This table collects 10 crystals that contain titanium together with their density, mean nearest-neighbour distance and formation energy. The values come from calculations with rVV10, run in the unnamed plane-wave code.

| crystal | structure | density (g/cm³) | mean nearest-neighbour distance (Å) | formation energy (eV/atom) |
|---|---|---|---|---|
| Ba3ZrTi2O9 | Cmm2 | 5.872 | 2.13 | -3.4093 |
| Sr2TiRuO6 | P4/mmm | 5.636 | 2.13 | -2.7010 |
| Ba2TiRuO6 | P4/mmm | 6.554 | 2.17 | -2.6830 |
| Zr3TiSe3S5 | P3m1 | 4.262 | 2.59 | -1.4833 |
| TiAlI6 | R3 | 4.851 | 2.81 | -1.0607 |
| Ti3Te4S2 | P1 | 5.138 | 2.60 | -0.7975 |
| Zr3TiTe8 | R-3m | 5.894 | 2.88 | -0.7656 |
| Ti3WTe3Se5 | P3m1 | 6.286 | 2.67 | -0.6404 |
| TiSnPb2S6 | Fm-3m | 5.405 | 2.63 | -0.5408 |
| Ti2Pb2Te5 | P-3m1 | 7.031 | 2.95 | -0.4415 |

There is a tendency here: a larger mean nearest-neighbour distance usually goes along with a higher formation energy. Here is one case that does not fit: the mean nearest-neighbour distance is 2.81 Å for TiAlI6 and 2.63 Å for TiSnPb2S6, while the formation energy is -1.0607 eV/atom for TiAlI6 and -0.5408 eV/atom for TiSnPb2S6, so TiAlI6 has the lower formation energy of the two. Of all the crystals in the table, Ti2Pb2Te5 has the highest formation energy, -0.4415 eV/atom, and Ba3ZrTi2O9 has the lowest, -3.4093 eV/atom.